### Crystals that contain strontium: elastic constant C13, mean nearest-neighbour distance and bulk modulus

For 10 crystals that contain strontium we now have elastic constant C13, mean nearest-neighbour distance and bulk modulus, calculated at the SevenNet-l3i5 level in SevenNet. They are all in the table.

| crystal | structure | C13 (GPa) | mean nearest-neighbour distance (Å) | bulk modulus (GPa) |
|---|---|---|---|---|
| SrZn2Ga2 | P4/nmm | 41.8 | 2.7333 | 49.7 |
| Sr2Cd5Co5 | P-6m2 | 46.2 | 2.7026 | 56.9 |
| SrCaSn2O6 | P4/mmm | 76.4 | 2.2083 | 146.7 |
| Ba2SrZr2Nb2O12 | R-3m | 113.0 | 2.1807 | 161.3 |
| Sr2ZrTiO6 | P4/mmm | 85.9 | 2.1614 | 160.2 |
| Sr2AgO4 | I4/mmm | 57.0 | 2.1518 | 100.0 |
| Sr2CaRu3O9 | P4/mmm | 114.5 | 2.1394 | 151.9 |
| Sr2Ni2O5 | P4/mmm | 54.9 | 2.0145 | 93.3 |
| SrZnO2 | R-3m | 48.2 | 1.9687 | 60.5 |
| SrGa2Ge2O8 | P-3 | 46.9 | 1.8276 | 78.7 |

In most cases the crystal with the higher bulk modulus also has the higher elastic constant C13. Not every pair follows it. For Ba2SrZr2Nb2O12 the bulk modulus is 161.3 GPa and for Sr2CaRu3O9 it is 151.9 GPa, but the elastic constant C13 of Ba2SrZr2Nb2O12 (113.0 GPa) is lower than that of Sr2CaRu3O9 (114.5 GPa). Ba2SrZr2Nb2O12 comes out with the highest bulk modulus, 161.3 GPa. The lowest bulk modulus belongs to SrZn2Ga2, at 49.7 GPa.